**Computed density of states near the Fermi level and work function across films with (10-10) faces**

I run PBEsol calculations in SIESTA for 13 films with (10-10) faces, and the table shows the resulting density of states near the Fermi level and work function. The structures come from an earlier relaxation with r2SCAN, not with the method used here.

```
crystal          crystal structure    film  DOS within 0.2 eV of the Fermi level (states/eV per atom)  work function (eV)
Ti3Sn(10-10)              P6_3/mmc   5.1 Å                                                      1.984               4.135
TaW6(10-10)                    R-3   3.4 Å                                                      1.188               4.292
Nb2Al3Ni(10-10)           P6_3/mmc   4.4 Å                                                      0.912               3.876
HfAl2(10-10)              P6_3/mmc   4.5 Å                                                      0.848               3.608
LaInPt(10-10)                P-62m  13.2 Å                                                      0.772               2.483
TiGaNi(10-10)                P-62m  17.4 Å                                                      0.715               3.945
HfAlNi(10-10)                P-62m  17.7 Å                                                      0.530               3.555
PtAs(10-10)              NiAs type  13.4 Å                                                      0.502               4.808
Mg2Pb(10-10)             CdI2 type  14.7 Å                                                      0.469               3.469
Pd2As(10-10)                 P-62m  17.3 Å                                                      0.467               4.823
TiMoN2(10-10)                P-3m1   9.8 Å                                                      0.439               4.030
TaN(10-10)                   P-62m  12.0 Å                                                      0.349               4.118
ZnGaAu(10-10)                P-62m  18.8 Å                                                      0.336               4.362
```

In this table, the work function does not follow the density of states near the Fermi level in any clear way. The density of states near the Fermi level ranges from 0.336 states/eV per atom for ZnGaAu(10-10) up to 1.984 states/eV per atom for Ti3Sn(10-10). Nearly the same density of states near the Fermi level, 0.469 states/eV per atom for Mg2Pb(10-10) and 0.467 states/eV per atom for Pd2As(10-10), comes here with clearly different values of work function: 3.469 eV and 4.823 eV. The mean density of states near the Fermi level is 1.046 states/eV per atom among the crystals that contain titanium (there are 3) and 0.637 states/eV per atom among the others.